## Computed maximum shift of a host atom and outward shift of the neighbours for a set of point defects in crystals that contain sulfur

Here you find 12 point defects in crystals that contain sulfur with their maximum shift of a host atom and outward shift of the neighbours, each calculated with PET-OMat-S+D3(BJ) in UPET 0.3.1.

```
crystal     crystal structure                                               defect  max. shift of a host atom (Å)  mean outward shift of neighbours (Å)
Zn5CdS6                  P3m1            S vacancy (site 6 of 6), cell of 35 atoms                            0.7                                -0.312
GaIn3Se3S                P3m1    Ga-on-Se antisite (site 1 of 3), cell of 32 atoms                            0.2                                -0.184
W2Mo2SeS7                P3m1   W vacancy (next to 3 S and 3 Se), cell of 35 atoms                            0.1                                -0.055
HfSeS                    P2/m                   S-on-Se antisite, cell of 24 atoms                            0.0                                -0.027
BeS               zinc blende                         Be vacancy, cell of 53 atoms                            0.0                                 0.003
HfSnSe3S                 P3m1           Se vacancy (site 2 of 3), cell of 23 atoms                            0.6                                 0.010
Hf2SeS3                  P3m1            S vacancy (site 2 of 3), cell of 23 atoms                            0.1                                 0.050
WMoS4                     R3m                    S-on-W antisite, cell of 24 atoms                            0.1                                 0.050
W2Mo3Se7S3                 Cm    S-on-Mo antisite (next to 6 Se), cell of 30 atoms                            0.1                                 0.061
Hf3SeS5                    Cm  Hf vacancy (next to 5 S and 1 Se), cell of 26 atoms                            0.6                                 0.077
ZnS               zinc blende                   Zn-on-S antisite, cell of 32 atoms                            0.1                                 0.131
Rb2S                     Pnma           Rb vacancy (3-fold site), cell of 23 atoms                            0.3                                 0.193
```

The Rb vacancy in Rb2S has the largest outward shift of the neighbours in the table, 0.193 Å, and the S vacancy in Zn5CdS6 has the smallest, -0.312 Å. In this table the maximum shift of a host atom does not follow the outward shift of the neighbours in any clear way.